# Exercise on crystals that contain titanium: volume per atom and density

Using the unnamed code at the HSE12s level, we computed the volume per atom and density of 9 crystals that contain titanium. The table collects these results. The mean atomic mass in the table is not a result of the calculations. It follows from the formula alone.

| crystal | volume per atom (Å³) | density (g/cm³) | mean atomic mass (u) |
|---|---|---|---|
| TiAl5 (C2/m) | 16.13 | 3.1 | 30.5 |
| Mg2TiGeSe6 (R3) | 22.32 | 4.8 | 64.3 |
| TiSnO4 (I4_1md) | 10.99 | 5.8 | 38.4 |
| Ti2Ni (I4/mcm) | 14.55 | 5.9 | 51.5 |
| Ti3In (P4/mmm) | 18.01 | 6.0 | 64.6 |
| TiSn3O8 (Immm) | 11.40 | 6.5 | 44.3 |
| TiNi6Si4 (P-6m2) | 11.52 | 6.7 | 46.6 |
| Ti2Pb2O5 (P4/mmm) | 13.79 | 7.9 | 65.6 |
| TiIr3 (Cu3Au type) | 13.99 | 18.5 | 156.1 |

Compare the mean atomic mass with the density: where one is higher, the other is usually higher too. The tendency does not hold for Mg2TiGeSe6 and TiSn3O8. The mean atomic mass of Mg2TiGeSe6 is higher, 64.3 u against 44.3 u, but its density, 4.8 g/cm³, is lower than that of TiSn3O8, 6.5 g/cm³. The lower density of Mg2TiGeSe6 comes from how much space its atoms occupy. Its volume per atom is 22.32 Å³, compared with 11.40 Å³ for TiSn3O8, and this outweighs its heavier atoms. Because density is mean atomic mass over volume per atom, nothing more is needed to explain the result. The density is highest for TiIr3, at 18.5 g/cm³, and lowest for TiAl5, at 3.1 g/cm³.